Crystals of space group Cm that contain chlorine, with calculated band gaps

The table listed the band gaps of 11 crystals of space group Cm that contain chlorine, calculated with r2SCAN in VASP. The geometries used here came from an earlier relaxation with PBEsol. Unlike the other columns, the mean atomic mass was derived from the formula rather than calculated.

```json
[
  {"crystal": "Bi2Sb2P3Cl3", "band gap (eV)": 0.000, "mean atomic mass (u)": 86.1},
  {"crystal": "Ba2Sr2Mg2P3Cl3", "band gap (eV)": 0.310, "mean atomic mass (u)": 58.1},
  {"crystal": "In4N3Cl3", "band gap (eV)": 0.340, "mean atomic mass (u)": 60.8},
  {"crystal": "Ba3SrMg2P3Cl3", "band gap (eV)": 0.405, "mean atomic mass (u)": 62.3},
  {"crystal": "BaSr3Mg2P3Cl3", "band gap (eV)": 0.811, "mean atomic mass (u)": 54.0},
  {"crystal": "Zn2CdHgP2BrCl", "band gap (eV)": 1.707, "mean atomic mass (u)": 77.6},
  {"crystal": "SrCaH4C2Cl2O6", "band gap (eV)": 4.003, "mean atomic mass (u)": 20.2},
  {"crystal": "K2BrClO6", "band gap (eV)": 4.209, "mean atomic mass (u)": 29.0},
  {"crystal": "Na2BrClO6", "band gap (eV)": 4.219, "mean atomic mass (u)": 25.7},
  {"crystal": "Rb2BrClO6", "band gap (eV)": 4.331, "mean atomic mass (u)": 38.2},
  {"crystal": "Cs2BrClO6", "band gap (eV)": 4.458, "mean atomic mass (u)": 47.7}
]
```

No crystal in the table exceeded Cs2BrClO6 in band gap, which came to 4.458 eV, and none fell below Bi2Sb2P3Cl3, at 0.000 eV. Crystals with a larger band gap tended to have a lower mean atomic mass.

Not every crystal followed this tendency. Cs2BrClO6, with a band gap of 4.458 eV, had a larger band gap than SrCaH4C2Cl2O6 (4.003 eV), yet its mean atomic mass of 47.7 u was higher than the 20.2 u of SrCaH4C2Cl2O6. Where a single element was replaced by the one below it in its group, the band gap rose at some steps and fell at others (Na2BrClO6 4.219 eV, K2BrClO6 4.209 eV, Rb2BrClO6 4.331 eV, Cs2BrClO6 4.458 eV). Taken separately, the 5 crystals that contain oxygen averaged 4.244 eV in band gap, while the others averaged 0.596 eV.